Here are 6 crystals of space group F-43m, and for each one we've got the static permittivity, lattice parameter a, effective electron mass and density, computed with r2SCAN using the unnamed code.

```
crystal,static relative permittivity,a (Å),electron mass (mₑ),density (g/cm³)
CaSO4,3.19,8.4815,0.71,1.5
HfSiO4,3.74,8.1974,0.65,3.3
CsRbSnCl6,6.22,10.3380,0.57,3.3
Mg4SiSnO8,9.20,8.3451,0.36,4.3
Al2AsP,9.85,11.1545,0.32,3.1
Zn4SiSnO8,14.34,8.4111,0.27,6.0
```

The effective electron mass ranking runs exactly opposite to the static permittivity ranking, crystal for crystal. The range of static permittivity runs from 3.19 for CaSO4 up to 14.34 for Zn4SiSnO8. Averaged over the 3 crystals that contain tin, static permittivity comes to 9.92. For all the others it's 5.59.